**The minimum direct gaps of crystals that contain sulfur**

For 11 crystals that contain sulfur I calculated the minimum direct gaps with LDA, running the calculations in GPAW. The results are in the table that follows. All structures come from an earlier relaxation with PBEsol. Unlike the other columns, the mean atomic mass follows from the formula alone.

```
crystal	mean atomic mass (u)	minimum direct gap (eV)
Li2S (antifluorite)	15	4.15
MgHgSnSe2S2 (C2)	81	1.12
NaBiS2 (I4_1/amd)	74	0.86
Al2SeS (Pmn2_1)	41	1.74
Ba2InSbS5 (Cmc2_1)	75	1.60
Na2SO4 (Cmcm)	20	5.14
Cd2SeS (R3m)	84	0.44
RbInS2 (I-42d)	66	1.71
MgCd5SeS5 (P3m1)	69	0.79
ZnIn2S4 (spinel)	60	1.22
HfSO (P2_13)	76	3.35
```

The minimum direct gap ranges from 0.44 eV for Cd2SeS to 5.14 eV for Na2SO4. A higher mean atomic mass usually goes with a smaller minimum direct gap here. HfSO and ZnIn2S4 go against this: with 76 u against 60 u, HfSO has the higher mean atomic mass, while its minimum direct gap (3.35 eV) is larger than that of ZnIn2S4 (1.22 eV). If I take the 4 crystals that contain selenium, their minimum direct gaps average 1.02 eV. For the rest of the table the average is 2.58 eV. Keep in mind that some of these crystals exist only on paper, and that these calculations do not show whether all of them can be made.